Here we look at 14 point defects in crystals that contain niobium. For each one, the table gives the density of states near the Fermi level, outward shift of the neighbours and maximum shift of a host atom as calculated with PBEsol using the unnamed code.

```
crystal     crystal structure                                                                             defect  DOS within 0.4 eV of the Fermi level (states/eV per atom)  mean outward shift of neighbours (Å)  max. shift of a host atom (Å)
Zr3HfNb2N6              P-6m2                                                Zr-on-Hf antisite, cell of 48 atoms                                                        0.3                                  0.02                           0.02
Nb3Ir                   Pm-3n                                                Nb-on-Ir antisite, cell of 32 atoms                                                        0.8                                  0.02                           0.02
TaNbW2                   P2/m                                                 Nb-on-W antisite, cell of 32 atoms                                                        0.7                                  0.02                           0.03
Nb7Ru                  I4/mmm                                                       Ru vacancy, cell of 31 atoms                                                        1.0                                  0.00                           0.03
Ta2NbN3                    P3                                         Nb vacancy (3-fold site), cell of 35 atoms                                                        0.2                                  0.02                           0.03
NbVN2                     P-6                                   Nb-on-V antisite (site 2 of 3), cell of 36 atoms                                                        0.2                                  0.04                           0.04
ZrTiNbN3                 Imm2                                                Zr-on-Nb antisite, cell of 30 atoms                                                        0.4                                  0.01                           0.05
NbTe2                    C2/m                                         Nb vacancy (site 1 of 2), cell of 26 atoms                                                        0.5                                  0.00                           0.06
NbVO4                  P2_1/c                                 O vacancy (next to 2 Nb and 1 V), cell of 35 atoms                                                        0.5                                 -0.02                           0.13
TiNbCN                   C2/m                                                       Ti vacancy, cell of 31 atoms                                                        0.3                                  0.07                           0.13
Ta2NbAl12W               Pmmm                                         Al vacancy (site 6 of 6), cell of 31 atoms                                                        0.3                                 -0.06                           0.14
Ti2NbAl9                 C2/m                                                       Ti vacancy, cell of 35 atoms                                                        0.4                                 -0.01                           0.15
Nb5CN4                   I4/m                                 Nb vacancy (next to 1 C and 5 N), cell of 29 atoms                                                        0.3                                 -0.01                           0.16
NbMo3As4                   Pm  Mo vacancy (site 3 of 3), −1% biaxial strain in the (001) plane, cell of 31 atoms                                                        0.5                                 -0.05                           0.21
```

One trend stands out: when the outward shift of the neighbours is larger, the maximum shift of a host atom is in most cases smaller. Exceptions do occur, such as the Ti vacancy in TiNbCN compared with the Ru vacancy in Nb7Ru. With 0.07 Å against 0.00 Å, the Ti vacancy in TiNbCN has the larger outward shift of the neighbours, but its maximum shift of a host atom (0.13 Å) is larger than that of the Ru vacancy in Nb7Ru (0.03 Å).